Calculated density, formation energy and volume per atom are given for 10 crystals of space group I4/mmm. The calculations were done with LDA in GPAW 26.7.0.

| crystal | density (g/cm³) | formation energy (eV/atom) | volume per atom (Å³) |
|---|---|---|---|
| Ba2CaZr4PbO12 | 6.47 | -3.406 | 13.849 |
| HfTi2N3 | 8.81 | -2.119 | 9.930 |
| AlSe | 4.56 | -0.600 | 19.305 |
| Li2PtH4 | 5.73 | -0.524 | 8.816 |
| InSe | 6.86 | -0.469 | 23.457 |
| WSi2 | 10.09 | -0.427 | 13.170 |
| GaSe | 6.37 | -0.419 | 19.393 |
| Sn3PbTe2Se2 | 7.15 | -0.343 | 28.348 |
| VW2 | 16.14 | -0.100 | 14.359 |
| Al3Mo2 | 6.12 | -0.093 | 14.796 |

A clear link between formation energy and density is not seen here.